### Calculated minimum optical phonon frequency, Young's modulus and longitudinal speed of sound for crystals that contain indium

The following values of minimum optical phonon frequency, Young's modulus and longitudinal speed of sound were obtained by calculation for 12 crystals that contain indium. All calculations used PET-OMAD-S as implemented in UPET.

```
crystal             min. optical phonon at Γ (cm⁻¹)  Young's modulus (GPa)  longitudinal speed of sound (km/s)
Sc4InN5 (I4/mmm)                              110.0                    332                                8.44
Al2InAs2P (I-4m2)                              58.0                     82                                5.17
In3P2N (I-4m2)                                 56.5                     91                                4.88
In2BP3 (I-4m2)                                 53.7                     98                                5.41
GaIn4BP6 (Cm)                                  48.5                     95                                5.18
In2AsP (Pmn2_1)                                48.1                     71                                4.27
Al4GaIn2As7 (Imm2)                             41.8                     81                                4.78
Al2GaIn2Sb5 (Cm)                               39.2                     60                                3.85
In4As2PN (Cm)                                  34.2                     73                                4.27
Ga3InB2As6 (P3m1)                              33.0                    101                                4.85
In6AsPN4 (P3m1)                                32.5                     86                                4.64
Ga3In2Sb5 (R3m)                                26.9                     58                                3.64
```

A higher Young's modulus mostly goes together with a higher longitudinal speed of sound in this table. One departure from this concerns Ga3InB2As6 and Al2InAs2P. Although the Young's modulus of Ga3InB2As6 is higher, at 101 GPa against 82 GPa, its longitudinal speed of sound is lower, at 4.85 km/s against 5.17 km/s. The highest Young's modulus in the table is that of Sc4InN5, at 332 GPa, and the lowest is that of Ga3In2Sb5, at 58 GPa. Of the crystals listed, 4 contain nitrogen. Their mean Young's modulus is 146 GPa, while that of the others is 81 GPa.

Whether each of these crystals can actually be prepared is not established by such calculations. Some are known only as computed structures.